# Survey of crystals of space group C2/m that contain oxygen with respect to density and volume per atom

The table below lists the density and volume per atom of 13 crystals of space group C2/m that contain oxygen, calculated with PET-OMat-S+D3(BJ) in UPET. The mean atomic mass listed in the table is not a result of the calculations but follows directly from the chemical formula.

```
crystal    mean atomic mass (u)  density (g/cm³)  volume per atom (Å³)
Li2AlCoO4                 20.47             4.30                 7.908
MgSiO3                    20.08             3.63                 9.197
AlGaO3                    28.94             4.70                10.219
Ge3SnO8                   38.72             6.27                10.261
CuCrO2                    36.88             5.47                11.201
GeSn3O8                   46.40             6.60                11.670
VPO5                      23.13             3.23                11.884
Ca2Ti3O8                  27.06             3.64                12.327
Zr3HfO8                   48.35             6.27                12.800
ZrGeO4                    37.98             4.79                13.162
ZrHfO4                    55.62             6.68                13.820
KCO2                      20.78             2.26                15.250
KNbO3                     36.00             3.71                16.094
```

The density ranges from 2.26 g/cm³ for KCO2 to 6.68 g/cm³ for ZrHfO4. There is a general tendency for the density to be higher in crystals with a higher mean atomic mass.

The tendency does not hold for VPO5 and Li2AlCoO4: with 23.13 u the mean atomic mass of VPO5 is higher than the 20.47 u of Li2AlCoO4, while the density of VPO5, 3.23 g/cm³, is lower than that of Li2AlCoO4, 4.30 g/cm³. Although the atoms of VPO5 are heavier, it is the less dense of the two because they occupy more space, with a volume per atom of 11.884 Å³ against 7.908 Å³ for Li2AlCoO4. Li2AlCoO4 and KCO2 differ little in mean atomic mass, with 20.47 u and 20.78 u respectively, but considerably in density, with 4.30 g/cm³ and 2.26 g/cm³.